### Calculated lattice parameter a, minimum optical phonon frequency and maximum zone-centre phonon frequency without LO shift of crystals of space group P-6m2 that contain selenium

Calculations with r2SCAN+rVV10 in VASP 6.6.1 supply the lattice parameter a, minimum optical phonon frequency and maximum zone-centre phonon frequency without LO shift of 7 crystals of space group P-6m2 that contain selenium, and these values make up the table below.

```
crystal    a (Å)  min. optical phonon at Γ (cm⁻¹)  max. phonon at Γ, no LO shift (cm⁻¹)
NbW3Se8   3.3437                             14.6                                322.28
InSe      4.0231                             17.9                                228.54
In2SeS    3.9465                             19.3                                281.16
Ga2SeS    3.6692                             21.0                                352.21
WMoSe4    3.3034                             23.4                                353.76
GaInTeSe  4.0344                             24.2                                281.91
MoSeS     3.2391                             28.4                                459.54
```

In most cases, the crystals whose maximum zone-centre phonon frequency without LO shift is higher are those whose lattice parameter a is smaller. The tendency does not hold in every case. Compare Ga2SeS and NbW3Se8: the former has the higher maximum zone-centre phonon frequency without LO shift (352.21 cm⁻¹ against 322.28 cm⁻¹), but its lattice parameter a is larger (3.6692 Å against 3.3437 Å). Grouping the table, we obtain a mean lattice parameter a of 4.0013 Å for the 3 crystals that contain indium and of 3.3889 Å for all others.